For this exercise we took 8 crystals that contain zinc and calculated their mean nearest-neighbour distance, formation energy and density with PET-OMat-S, using UPET 0.3.1. The results are in the table.

| crystal | mean nearest-neighbour distance (Å) | formation energy (eV/atom) | density (g/cm³) |
|---|---|---|---|
| ZnHgPbTe3 (Imm2) | 2.85 | -0.2500 | 6.3 |
| MgZnSe2 (Fd-3m) | 2.71 | -0.7965 | 5.1 |
| ZnCu6 (C2/m) | 2.56 | -0.0312 | 8.7 |
| Zn2Ni3Pt (C2/m) | 2.56 | -0.2284 | 11.1 |
| MgZnSe2 (R3m) | 2.51 | -0.9675 | 4.1 |
| Zn3TeSeS (Cm) | 2.44 | -0.6392 | 5.0 |
| ZnReS4 (P2/m) | 2.32 | -0.2449 | 6.1 |
| ZnP2 (P4_32_12) | 2.25 | -0.2463 | 3.5 |

The highest formation energy in the table belonged to ZnCu6, with -0.0312 eV/atom, and the lowest to MgZnSe2 (R3m), with -0.9675 eV/atom. Next we compared the density with the formation energy. Crystals with a higher density mostly had a higher formation energy as well, though not in every case.

The trend did not hold for every pair. MgZnSe2 (Fd-3m) had the higher density (5.1 g/cm³ against 3.5 g/cm³), yet its formation energy (-0.7965 eV/atom) was lower than that of ZnP2 (-0.2463 eV/atom). The 3 crystals that contain selenium had a mean formation energy of -0.8011 eV/atom. For the other crystals the mean was -0.2002 eV/atom.